## Density and volume per atom of elemental crystals

The table lists density and volume per atom for 11 elemental crystals. All values were calculated with PBEsol in the unnamed plane-wave code.

| crystal | structure | density (g/cm³) | volume per atom (Å³) |
|---|---|---|---|
| Zn | Pm-3n | 7.6 | 14.3 |
| Ir | Pm-3n | 21.8 | 14.6 |
| P | I4/mmm | 3.5 | 14.8 |
| Pd | Fmmm | 11.6 | 15.2 |
| Ag | I4/mmm | 10.6 | 16.9 |
| Ge | Cmcm | 6.6 | 18.3 |
| Li | I4/mmm | 0.6 | 20.2 |
| Li | P3_121 | 0.6 | 20.3 |
| Si | Im-3m | 1.9 | 25.0 |
| I | Pm-3m | 5.5 | 38.5 |
| K | P2_1/m | 0.9 | 73.8 |

K has the largest volume per atom in the table, at 73.8 Å³. Zn has the smallest volume per atom, at 14.3 Å³. Crystals with a larger volume per atom mostly have a lower density. The trend is not strict. Not every crystal fits. I has a larger volume per atom than Li (I4/mmm) (38.5 Å³ against 20.2 Å³), but a higher density (5.5 g/cm³ against 0.6 g/cm³). Of the two, I has the larger volume per atom. Still, it is the denser one. Its atoms are heavier on average: 127 u against 7 u for Li (I4/mmm). Density is mean atomic mass over volume per atom, so this explains it. Ir and P have nearly the same volume per atom, 14.6 Å³ and 14.8 Å³. Their density differs clearly: 21.8 g/cm³ against 3.5 g/cm³.